## Table of density and volume per atom for crystals of space group R-3m

For 11 crystals of space group R-3m, the table gives the density and volume per atom as calculated in the unnamed code at the PBE level. The column for mean atomic mass comes from the formula, not from the calculations.

| crystal | density (g/cm³) | mean atomic mass (u) | volume per atom (Å³) |
|---|---|---|---|
| NaH | 1.401 | 12.00 | 14.2 |
| B2P3 | 2.956 | 22.91 | 12.9 |
| Si3As | 3.912 | 39.79 | 16.9 |
| Mo2C3 | 5.560 | 45.59 | 13.6 |
| Cd2C3 | 5.550 | 52.17 | 15.6 |
| TiSb2N3 | 6.426 | 55.57 | 14.4 |
| TaNb2N3 | 7.134 | 68.13 | 15.9 |
| La3Hf2O3 | 8.149 | 102.71 | 20.9 |
| Ag | 9.973 | 107.87 | 18.0 |
| Hf4N2O | 13.271 | 108.28 | 13.5 |
| Cd2Sn | 7.561 | 114.51 | 25.1 |

The density ranges from 1.401 g/cm³ for NaH to 13.271 g/cm³ for Hf4N2O. There is a tendency for the mean atomic mass to be higher when the density is higher. Ag and Cd2Sn run counter to this tendency. The density of Ag (9.973 g/cm³) exceeds that of Cd2Sn (7.561 g/cm³), whereas the mean atomic mass of Ag (107.87 u) is lower than that of Cd2Sn (114.51 u). Although its atoms are heavier, Cd2Sn is the less dense of the two. Its atoms take up more room, 25.1 Å³ per atom against 18.0 Å³ for Ag. The mean density is 8.944 g/cm³ among the 3 crystals that contain nitrogen and 5.633 g/cm³ among the rest.